**Band gap, effective electron mass and volume per atom of crystals of space group Pbcn from calculation**

The band gap, effective electron mass and volume per atom shown in the table for 8 crystals of space group Pbcn are not measured but computed, using PBEsol as implemented in the unnamed plane-wave code. The column for mean atomic mass stands apart from the rest, because it is determined by the formula rather than obtained from the calculations.

```
crystal  mean atomic mass (u)  band gap (eV)  electron mass (mₑ)  volume per atom (Å³)
LaSbO4                  54.11           3.10               0.551                 14.98
WO3                     57.96           1.39               0.360                 13.68
ZrO2                    41.07           4.32               1.525                 12.24
HfO2                    70.16           4.68               0.966                 12.15
SnO2                    50.24           1.25               0.173                 11.93
TiO2                    26.62           2.66               1.943                 10.14
NbAlO4                  30.65           2.75               0.974                 10.02
GeO2                    34.88           1.90               0.217                  9.23
```

A general trend links the two properties, in that a larger volume per atom usually comes with a higher mean atomic mass. A counterexample is provided by LaSbO4, whose volume per atom of 14.98 Å³ is larger than the 12.15 Å³ of HfO2, while its mean atomic mass (54.11 u) is nevertheless lower than the 70.16 u of HfO2. Along TiO2 10.14 Å³, ZrO2 12.24 Å³, HfO2 12.15 Å³, where only one element changes down its group, the volume per atom changes direction along the way rather than moving steadily. Although ZrO2 and HfO2 hardly differ in volume per atom (12.24 Å³ and 12.15 Å³), they are clearly apart in mean atomic mass, the values being 41.07 u for ZrO2 and 70.16 u for HfO2.